## Table of density of states near the Fermi level and work function for sheets that contain molybdenum

The table covers 16 sheets that contain molybdenum. Their density of states near the Fermi level and work function were not measured but calculated, using r2SCAN as implemented in GPAW 26.7.0. The crystal structures had been relaxed with PBEsol before these calculations.

| crystal | DOS within 0.2 eV of the Fermi level (states/eV per atom) | work function (eV) |
|---|---|---|
| ReMoTe4 | 0.326 | 4.477 |
| TiMo2Se6 | 0.243 | 5.326 |
| MoSnSe4 | 0.568 | 5.365 |
| ReMoS4 | 0.467 | 4.614 |
| NbMoS4 | 0.433 | 6.168 |
| TiMo2S6 | 0.198 | 5.905 |
| MoTe2 | 0.214 | 4.538 |
| TiMoTe2Se2 | 0.465 | 4.783 |
| NbMoTe4 | 0.632 | 5.103 |
| TiMoS4 | 0.486 | 6.270 |
| TiMoTe4 | 0.587 | 4.895 |
| HfMoS4 | 0.452 | 6.330 |
| VMoS4 | 0.483 | 6.065 |
| WMoTe4 | 0.159 | 4.541 |
| TaMoSe4 | 0.536 | 5.561 |
| TaMoTe4 | 0.621 | 5.061 |

In this set, the density of states near the Fermi level did not follow the work function in any clear way. Of all entries, HfMoS4 had the largest work function, at 6.330 eV, and ReMoTe4 the smallest, at 4.477 eV. TiMo2Se6 and MoSnSe4 showed that a similar work function (5.326 eV against 5.365 eV) need not mean a similar density of states near the Fermi level: they had 0.243 states/eV per atom and 0.568 states/eV per atom.